Gallium-doped crystals: calculated change in volume per atom, distance to the site's neighbours and substitution energy

This memo covers 8 gallium-doped crystals. Their change in volume per atom, distance to the site's neighbours and substitution energy come from PBE calculations run in Quantum ESPRESSO and are given in the table that follows.

| crystal | crystal structure | defect | change in volume (%) | mean distance to neighbours (Å) | substitution energy (eV) |
|---|---|---|---|---|---|
| ZnAl6 | R-3m | Ga-doped, cell of 28 atoms | 0.271 | 2.8502 | 0.1 |
| Pt | fcc | Ga-doped, cell of 27 atoms | -0.293 | 2.7727 | -1.7 |
| AlRu2Mo | Heusler | Ga-doped, cell of 32 atoms | 0.124 | 2.6526 | 0.7 |
| ZnHgTeS | Pmm2 | Ga-doped, cell of 32 atoms | 0.957 | 2.5283 | 0.6 |
| Si6GeC | R3 | Ga-doped, cell of 32 atoms | -0.236 | 2.3049 | 0.0 |
| Si2GeN4 | P1 | Ga-doped, cell of 28 atoms | 0.868 | 1.8989 | 1.2 |
| Si3N4 | P6_3/m | Ga-doped, cell of 28 atoms | 2.392 | 1.8883 | 3.5 |
| ZrHfSi2O8 | I-4 | Ga-doped, cell of 24 atoms | 2.799 | 1.8583 | 4.7 |

Sorting by substitution energy and by change in volume per atom gives broadly similar orders, since crystals with a higher substitution energy tend to have a larger change in volume per atom. A counterexample: Ga-doped AlRu2Mo (substitution energy 0.7 eV, change in volume per atom 0.124 %) and Ga-doped ZnAl6 (substitution energy 0.1 eV, change in volume per atom 0.271 %). The substitution energy of Ga-doped AlRu2Mo is higher, yet its change in volume per atom is smaller. Averaged over the 4 crystals that contain silicon, the change in volume per atom is 1.456 %, compared with 0.265 % for the remaining crystals.

The defect energies are for neutral defects, with atoms exchanged against the pure elements.